This table brings together the estimated Vickers hardness, Poisson's ratio and Debye temperature of 6 crystals of space group C2. The numbers come from calculations with MACE-MPA-0 in MACE 0.3.16. The mean atomic mass in the table is not a calculated result but follows directly from each formula.

```
crystal       estimated Vickers hardness (GPa)  Poisson's ratio  elastic Debye temperature (K)  mean atomic mass (u)
Si3Ge3N8                                 17.63           0.2659                          758.1                  29.6
Al2Ga3InP6                                6.24           0.2875                          403.8                  47.0
Al8Sb4As3P                                4.59           0.2932                          315.8                  59.9
Al2B3Sb5                                  4.63           0.3271                          288.7                  69.5
AlGaInSb2As                               3.55           0.2931                          234.0                  88.3
Al2In6Sb5As3                              2.92           0.3134                          204.2                  98.5
```

The highest Poisson's ratio belongs to Al2B3Sb5 and the lowest Poisson's ratio to Si3Ge3N8, with 0.3271 and 0.2659 respectively. As a rule, though not without exceptions, a crystal with a higher Poisson's ratio in this table has a lower Debye temperature. Not every crystal fits, though. Al8Sb4As3P has a Poisson's ratio of 0.2932 against 0.2931 for AlGaInSb2As, but its Debye temperature, at 315.8 K, is higher than the 234.0 K of AlGaInSb2As.